Molybdenum-doped crystals that contain nitrogen: change in volume per atom, substitution energy, density of states near the Fermi level and distance to the site's neighbours

This table holds change in volume per atom, substitution energy, density of states near the Fermi level and distance to the site's neighbours of 9 molybdenum-doped crystals that contain nitrogen. None of it is measured. I calculated everything with PBEsol in the unnamed plane-wave code.

| crystal | crystal structure | defect | change in volume (%) | substitution energy (eV) | DOS within 0.4 eV of the Fermi level (states/eV per atom) | mean distance to neighbours (Å) |
|---|---|---|---|---|---|---|
| ZrHf2Ti2N5 | C2/m | Mo-doped, cell of 30 atoms | 0.2 | 2.753 | 0.4 | 2.2497 |
| HfTaCN | Cm | Mo-doped, cell of 24 atoms | −1.6 | 2.093 | 0.3 | 2.1976 |
| HfTi3CN3 | R3m | Mo-doped, +4.5% biaxial strain in the (0001) plane, cell of 32 atoms | 0.0 | 2.699 | 0.4 | 2.2226 |
| TaNb4N5 | P-6m2 | Mo-doped, cell of 40 atoms | −0.4 | 1.241 | 0.1 | 2.1964 |
| Zr2NbC2N | P-3m1 | Mo-doped, cell of 24 atoms | −0.7 | 1.261 | 0.3 | 2.2418 |
| Ti2N | I4_1/amd | Mo-doped, cell of 30 atoms | −0.3 | 1.334 | 0.5 | 2.0892 |
| ZrN | rock salt | Mo-doped, cell of 32 atoms | −1.1 | 3.241 | 0.3 | 2.2753 |
| ZrHfTi2N4 | I-4m2 | Mo-doped, cell of 32 atoms | 0.1 | 2.917 | 0.4 | 2.2295 |
| TaN | WC type | Mo-doped, cell of 36 atoms | −0.4 | 1.486 | 0.1 | 2.2087 |

Crystals with a higher substitution energy mostly have a larger distance to the site's neighbours too. Compare Mo-doped HfTaCN and Mo-doped Zr2NbC2N. The substitution energy of Mo-doped HfTaCN is higher (2.093 eV against 1.261 eV), but its distance to the site's neighbours, 2.1976 Å, is smaller than that of Mo-doped Zr2NbC2N, 2.2418 Å. The distance to the site's neighbours ranges from 2.0892 Å for Mo-doped Ti2N to 2.2753 Å for Mo-doped ZrN. Mean distance to the site's neighbours: 2.2491 Å for the 4 crystals that contain zirconium, 2.1829 Å for the rest. I treat the defects as neutral and take the pure elements as the source and sink of atoms.